### Crystals of space group P2_1/c and their mean nearest-neighbour distance and band gap

Here we collect the mean nearest-neighbour distance and band gap of 12 crystals of space group P2_1/c. The values come from calculations with PBEsol, run in VASP. The mean atomic mass is not a calculated result. It follows from the formula.

| crystal | mean nearest-neighbour distance (Å) | mean atomic mass (u) | band gap (eV) |
|---|---|---|---|
| Pt5S4 | 2.3417 | 122.63 | 0.000 |
| TiNbO4 | 1.9868 | 34.13 | 0.000 |
| TiVO4 | 1.9055 | 27.13 | 0.000 |
| AgO | 2.0418 | 61.93 | 0.000 |
| Pd2SiGe | 2.4526 | 78.39 | 0.000 |
| SbNO | 2.0285 | 50.59 | 0.000 |
| PdSeS | 2.2777 | 72.48 | 0.000 |
| BaSnO2 | 2.2343 | 72.01 | 1.406 |
| TiSiO4 | 1.8015 | 23.32 | 1.453 |
| BaPSe3 | 2.4167 | 81.04 | 2.043 |
| MgSc2GeO6 | 1.9405 | 28.28 | 4.385 |
| Na3InF6 | 2.1400 | 29.78 | 5.215 |

In most cases, a higher mean atomic mass comes with a larger mean nearest-neighbour distance. Pt5S4 and Pd2SiGe go against this trend. Pt5S4 has the higher mean atomic mass of the two, 122.63 u against 78.39 u. Yet its mean nearest-neighbour distance is smaller: 2.3417 Å against 2.4526 Å. This is not the only exception. For SbNO and Na3InF6, the mean atomic mass is 50.59 u and 29.78 u, so SbNO has the higher mean atomic mass. The mean nearest-neighbour distance is 2.0285 Å for SbNO and 2.1400 Å for Na3InF6, so the mean nearest-neighbour distance of SbNO is smaller. The smallest mean nearest-neighbour distance belongs to TiSiO4 (1.8015 Å). The largest belongs to Pd2SiGe (2.4526 Å).